The band gaps given here for 18 crystals that contain zinc are computed values. They come from TASK calculations carried out with GPAW. Structural relaxation was done separately, using r2SCAN. The mean atomic mass is given for reference. It is obtained from the formula, not from the calculations.

| crystal | mean atomic mass (u) | band gap (eV) |
|---|---|---|
| Zn5HgTe5S (P3m1) | 99.80 | 1.00 |
| Zn5CdTe5S (P3m1) | 92.45 | 1.45 |
| Zn2HgSe2S (Imm2) | 86.89 | 1.62 |
| Zn2SiGeP4 (I-4) | 44.42 | 1.70 |
| Zn6Te3Se2S (P3m1) | 80.42 | 1.80 |
| ZnO (wurtzite) | 40.69 | 2.04 |
| CdZnS2 (P-4m2) | 60.48 | 2.96 |
| ZnSe (P4_2/mnm) | 72.18 | 3.07 |
| ZnO2 (Pa-3) | 32.46 | 3.47 |
| Zn2BeSe2S (Imm2) | 54.96 | 3.64 |
| MgZn3SeS3 (Pm) | 49.45 | 3.71 |
| ZnS (zinc blende) | 48.72 | 3.81 |
| ZnGeO3 (R-3) | 37.20 | 4.06 |
| Mg3ZnGe2O8 (R-3m) | 29.40 | 4.16 |
| Mg4ZnSe2S3 (Imm2) | 41.67 | 4.51 |
| Mg3ZnSeS3 (Pmm2) | 39.18 | 4.68 |
| Ca3ZnO4 (Cmmm) | 31.20 | 4.82 |
| Mg3ZnO4 (Cmmm) | 25.29 | 5.48 |

Of all crystals listed, Mg3ZnO4 has the largest band gap (5.48 eV). Zn5HgTe5S has the smallest band gap (1.00 eV). Mean atomic mass and band gap tend to move in opposite directions. Where the mean atomic mass is higher, the band gap is usually smaller. Compare ZnSe with Zn2SiGeP4. The mean atomic mass is 72.18 u for ZnSe and 44.42 u for Zn2SiGeP4. The band gap, however, is 3.07 eV for ZnSe and 1.70 eV for Zn2SiGeP4, so that of ZnSe is larger. Averaged over the 3 crystals that contain tellurium, the band gap is 1.42 eV. Averaged over the rest, it is 3.58 eV.